**Table of maximum atomic spin moment and density of states near the Fermi level for crystals that contain titanium**

Here is what I got for 6 crystals that contain titanium. The table lists their maximum atomic spin moment and density of states near the Fermi level, all calculated with revTPSS in VASP 6.6.1.

| crystal | max. spin moment of an atom (μB) | DOS within 0.2 eV of the Fermi level (states/eV per atom) |
|---|---|---|
| TiNbCrN3 (P3m1) | 2.458 | 0.353 |
| LiTiTe2 (P-3m1) | 0.747 | 0.425 |
| TiCrCN (R3m) | 2.181 | 0.511 |
| TiCo (CsCl type) | 1.007 | 0.733 |
| Ti3Al3Ru2 (Pmm2) | 0.295 | 0.763 |
| TiMo (P4/mmm) | 0.239 | 1.239 |

I see a tendency for a higher density of states near the Fermi level to come with a smaller maximum atomic spin moment, with a few entries that don't follow it. It doesn't hold for every pair. For TiCrCN I get a density of states near the Fermi level of 0.511 states/eV per atom and a maximum atomic spin moment of 2.181 μB, for LiTiTe2 a density of states near the Fermi level of 0.425 states/eV per atom and a maximum atomic spin moment of 0.747 μB, so TiCrCN has the higher density of states near the Fermi level but its maximum atomic spin moment is larger. Of all the entries, TiNbCrN3 comes out with the largest maximum atomic spin moment (2.458 μB), while the smallest maximum atomic spin moment belongs to TiMo (0.239 μB).